This table holds calculated band gap and volume per atom for 11 crystals that contain sulfur. The calculations were done in Quantum ESPRESSO 7.5 at the PBE level.

```
crystal            band gap (eV)  volume per atom (Å³)
YS (rock salt)               0.0                  21.1
Sr2PtS2O2 (Imm2)             0.0                  19.1
NaLiS2 (P3m1)                1.1                  19.8
NbInS4 (Cmmm)                0.0                  23.1
K3PSe2S2 (Fmm2)              2.1                  30.4
Pb5Te2SeS2 (I4mm)            0.7                  31.8
WSBr (F-43m)                 0.9                  21.2
ScAlGaInS6 (R3)              1.6                  20.1
Sn3S2 (P2_1/m)               0.0                  27.1
Pb2AsPS6 (C2/m)              0.0                  21.7
Ca2ZrHfS6 (R3)               1.6                  23.9
```

Sorting the crystals by band gap does not bring the volume per atom into any recognisable order. The volume per atom ranges from 19.1 Å³ for Sr2PtS2O2 to 31.8 Å³ for Pb5Te2SeS2.